### Table of maximum gap near the Fermi level and outward shift of the neighbours for point defects in crystals that contain gallium

This section records the maximum gap near the Fermi level and outward shift of the neighbours calculated for 18 point defects in crystals that contain gallium. All values came from PBE calculations carried out in the unnamed code.

| crystal | crystal structure | defect | max. gap near the Fermi level (eV) | mean outward shift of neighbours (Å) |
|---|---|---|---|---|
| Al3Ga2InTe6 | – | Ga vacancy, sheet, cell of 35 atoms | 1.7 | -0.704 |
| AlGaO3 | R32 | Ga-on-Al antisite, cell of 40 atoms | 3.7 | 0.055 |
| AlGa5As6 | R3 | Al-on-As antisite (site 3 of 4), cell of 48 atoms | 0.3 | 0.019 |
| Ga3AsP2 | P3m1 | As-on-P antisite (site 2 of 2), cell of 24 atoms | 0.9 | 0.057 |
| AlGa5P6 | P3m1 | Ga vacancy (site 1 of 5), cell of 47 atoms | 0.9 | -0.067 |
| YScGaN3 | P3m1 | Y-on-Ga antisite, cell of 24 atoms | 0.5 | 0.084 |
| Al3Ga2InN6 | P1 | Ga vacancy (site 2 of 2), cell of 35 atoms | 1.5 | 0.264 |
| Sc2GaInO6 | R3 | O vacancy (site 1 of 2), cell of 39 atoms | 2.2 | -0.056 |
| YGa2N3 | P3m1 | Y vacancy, cell of 23 atoms | 0.5 | -0.030 |
| AlGa5N6 | Cm | N vacancy (site 2 of 6), cell of 23 atoms | 1.8 | -0.059 |
| GaInO3 | C2/m | O vacancy (site 1 of 3), cell of 29 atoms | 1.5 | -0.224 |
| GaAlP2 | P-4m2 | Ga-on-Al antisite, cell of 32 atoms | 1.7 | 0.004 |
| LuGaIn2O6 | R3 | In-on-Ga antisite, cell of 40 atoms | 1.9 | 0.120 |
| GaInN2 | R3m | In vacancy, cell of 27 atoms | 0.4 | 0.078 |
| Al4GaAs4P | R3m | As vacancy (site 2 of 4), cell of 39 atoms | 0.2 | -0.177 |
| Ga2AsP | P-4m2 | Ga-on-P antisite, cell of 32 atoms | 0.3 | 0.082 |
| Sc8Al2GaInN12 | P-1 | N vacancy (site 6 of 6), cell of 23 atoms | 0.3 | 0.062 |
| GaInCdSe4 | I-4 | In-on-Cd antisite, cell of 35 atoms | 1.0 | 0.041 |

The outward shift of the neighbours ranged from -0.704 Å for the Ga vacancy in Al3Ga2InTe6 to 0.264 Å for the Ga vacancy in Al3Ga2InN6. The outward shift of the neighbours and the maximum gap near the Fermi level did not appear to be related in any clear way for these crystals.